**Change in volume per atom, distance to the site's neighbours and gap between filled and empty levels of point defects in crystals that contain oxygen**

For 12 point defects in crystals that contain oxygen, I computed the change in volume per atom, distance to the site's neighbours and gap between filled and empty levels with VASP 6.6.1 at the r2SCAN level, and the results are collected in the following table.

```
crystal     crystal structure                                          defect  change in volume (%)  mean distance to neighbours (Å)  gap between filled and empty levels (eV)
BaO2                   I4/mmm                      Lu-doped, cell of 24 atoms                -1.668                            2.551                                      1.73
PbTiO3                   P4mm                                          25% Sc                 2.519                            2.058                                      0.00
ZrHfO4                 Pmn2_1                      Sc-doped, cell of 24 atoms                -0.012                            2.119                                      0.00
SiGeO4                   Cmmm  12.5% N, −1% biaxial strain in the (001) plane                 0.930                            1.857                                      1.05
Ag2PdO2                  Immm                                           25% N                -1.451                            2.087                                      0.00
Mg6ZnO7                  C2/m                      Sb-doped, cell of 42 atoms                 4.622                            2.340                                      0.61
ZnMoO4                   P2/c                      Hg-doped, cell of 24 atoms                 5.079                            2.293                                      2.23
Ta2O5                    Cmmm                                           10% F                 0.965                            1.954                                      0.00
CaTaAlO5                 C2/c                      Cd-doped, cell of 32 atoms                 3.859                            2.105                                      0.22
Al2O3                    R-3c                       V-doped, cell of 40 atoms                 1.352                            1.995                                      1.13
ZnO                  wurtzite                      Sc-doped, cell of 36 atoms                 1.883                            2.000                                      0.00
Sr3HfTi2O9              P-3m1                      Ni-doped, cell of 30 atoms                -2.284                            1.890                                      1.45
```

The distance to the site's neighbours does not separate V-doped Al2O3 and Sc-doped ZnO (1.995 Å against 2.000 Å), but the gap between filled and empty levels does, at 1.13 eV and 0.00 eV. In this table, the distance to the site's neighbours and the gap between filled and empty levels show no clear relation to each other.